Here we consider 8 crystals that contain barium and report their minimum direct gaps, which were calculated at the revPBE+D3(BJ) level with CP2K 2026.2. The structures used here had previously been relaxed with PBEsol. The column for mean atomic mass is derived from the chemical formula rather than from the calculations.

```
crystal	structure	mean atomic mass (u)	minimum direct gap (eV)
Ba8Bi4H2O	I4/mmm	130.2	0.50
Ba8Sb4H2O	I4/mmm	106.9	0.61
Ba8P4H2O	I4/mmm	82.7	0.74
Ba8As4H2O	I4/mmm	94.4	0.74
Ba5In4Te4S7	Imm2	94.0	1.34
Ba3B2As4	P2_12_12_1	81.5	1.46
BaSr3Si4N8	Cm	39.0	2.95
BaSr3HF7	Amm2	44.5	5.19
```

Among these crystals, BaSr3HF7 has the largest minimum direct gap, at 5.19 eV, while Ba8Bi4H2O has the smallest, at 0.50 eV. The minimum direct gap and the mean atomic mass broadly move in opposite directions: where the minimum direct gap is larger, the mean atomic mass is usually lower.

An example of an exception is provided by Ba5In4Te4S7 and Ba8P4H2O. The minimum direct gap is larger for Ba5In4Te4S7 (1.34 eV) than for Ba8P4H2O (0.74 eV), but the mean atomic mass is higher for Ba5In4Te4S7, at 94.0 u against 82.7 u. The mean minimum direct gap is 0.65 eV among the 4 crystals that contain oxygen and 2.74 eV among the remaining ones.